For 6 crystals that contain gold, the effective electron mass and band gap were computed at the LDA level in SIESTA 5.4.2 and are listed here. We did not relax the structures again. They had been relaxed earlier with PBE+D3(BJ). Band gaps calculated with LDA are usually smaller than measured ones.

```
crystal	electron mass (mₑ)	band gap (eV)
AlAuCl4 (C2/m)	0.49	1.5
GaAuCl4 (C2/m)	0.46	1.0
AuBiCl4 (Cmmm)	0.45	0.9
InAuCl4 (C2/m)	0.48	0.8
AuBiBr4 (Cmmm)	0.32	0.5
AlAuSe2 (Pmn2_1)	0.26	0.3
```

There was a general trend in the table for the effective electron mass to be larger when the band gap was larger. The trend did not hold for GaAuCl4 and InAuCl4: GaAuCl4 had the larger band gap (1.0 eV, against 0.8 eV for InAuCl4), but its effective electron mass, 0.46 mₑ, was smaller than that of InAuCl4, 0.48 mₑ. The effective electron mass showed no steady trend along AlAuCl4 0.49 mₑ, GaAuCl4 0.46 mₑ, InAuCl4 0.48 mₑ, a series in which one element was replaced by the next one down its group.